Using VASP 6.6.1 with PBE, we calculated the mean nearest-neighbour distance and band gap for 19 crystals of space group C2. The table shows what came out. The mean atomic mass in the table is not a result of the calculations. It follows directly from the formula.

```json
[
  {"crystal": "In3Ag7", "mean nearest-neighbour distance (Å)": 2.950, "band gap (eV)": 0.0, "mean atomic mass (u)": 109.95},
  {"crystal": "Sn6Te3Se2S", "mean nearest-neighbour distance (Å)": 2.914, "band gap (eV)": 0.0, "mean atomic mass (u)": 107.09},
  {"crystal": "In3Au7", "mean nearest-neighbour distance (Å)": 2.899, "band gap (eV)": 0.0, "mean atomic mass (u)": 172.32},
  {"crystal": "Cd4Bi6ICl", "mean nearest-neighbour distance (Å)": 2.858, "band gap (eV)": 0.3, "mean atomic mass (u)": 155.49},
  {"crystal": "Rb3NaH4", "mean nearest-neighbour distance (Å)": 2.762, "band gap (eV)": 2.8, "mean atomic mass (u)": 35.43},
  {"crystal": "In3Cu7", "mean nearest-neighbour distance (Å)": 2.657, "band gap (eV)": 0.0, "mean atomic mass (u)": 78.93},
  {"crystal": "Ga4In4Sb3As3P2", "mean nearest-neighbour distance (Å)": 2.570, "band gap (eV)": 0.0, "mean atomic mass (u)": 86.89},
  {"crystal": "Ga3In2As5", "mean nearest-neighbour distance (Å)": 2.531, "band gap (eV)": 0.0, "mean atomic mass (u)": 81.34},
  {"crystal": "Nb4As3N", "mean nearest-neighbour distance (Å)": 2.460, "band gap (eV)": 0.0, "mean atomic mass (u)": 76.30},
  {"crystal": "Ga2Ag2SeS3", "mean nearest-neighbour distance (Å)": 2.394, "band gap (eV)": 0.7, "mean atomic mass (u)": 66.29},
  {"crystal": "Sc3GaIn2N6", "mean nearest-neighbour distance (Å)": 2.226, "band gap (eV)": 1.8, "mean atomic mass (u)": 43.19},
  {"crystal": "BaZn3Pb2O6", "mean nearest-neighbour distance (Å)": 2.100, "band gap (eV)": 2.3, "mean atomic mass (u)": 70.32},
  {"crystal": "Ta3Nb3C2N4", "mean nearest-neighbour distance (Å)": 2.099, "band gap (eV)": 0.0, "mean atomic mass (u)": 75.13},
  {"crystal": "MgHfIn6O12", "mean nearest-neighbour distance (Å)": 2.063, "band gap (eV)": 1.1, "mean atomic mass (u)": 54.19},
  {"crystal": "Li4IrRuO6", "mean nearest-neighbour distance (Å)": 2.049, "band gap (eV)": 0.0, "mean atomic mass (u)": 34.75},
  {"crystal": "Si3C", "mean nearest-neighbour distance (Å)": 1.933, "band gap (eV)": 0.0, "mean atomic mass (u)": 24.07},
  {"crystal": "Zr3Ge3N8", "mean nearest-neighbour distance (Å)": 1.904, "band gap (eV)": 1.7, "mean atomic mass (u)": 43.12},
  {"crystal": "Mg3ZnSi2Sn2N8", "mean nearest-neighbour distance (Å)": 1.891, "band gap (eV)": 1.8, "mean atomic mass (u)": 34.00},
  {"crystal": "Sb2AsPO10", "mean nearest-neighbour distance (Å)": 1.723, "band gap (eV)": 2.1, "mean atomic mass (u)": 36.39}
]
```

- Crystals with a higher mean atomic mass mostly have a larger mean nearest-neighbour distance as well.
- Ta3Nb3C2N4 and Rb3NaH4 go against this. Although Ta3Nb3C2N4 has the higher mean atomic mass of the two, 75.13 u against 35.43 u, its mean nearest-neighbour distance is smaller, 2.099 Å against 2.762 Å.
- The largest mean nearest-neighbour distance belongs to In3Ag7 (2.950 Å). The smallest mean nearest-neighbour distance belongs to Sb2AsPO10 (1.723 Å).
- Along In3Cu7 2.657 Å, In3Ag7 2.950 Å, In3Au7 2.899 Å, where a single element moves down its group, the mean nearest-neighbour distance follows no steady direction.
- Compare Rb3NaH4 and Li4IrRuO6. Their mean atomic masses are close, at 35.43 u and 34.75 u, while the mean nearest-neighbour distance is 2.762 Å for Rb3NaH4 and 2.049 Å for Li4IrRuO6.

With PBE, calculated band gaps tend to come out smaller than the measured values.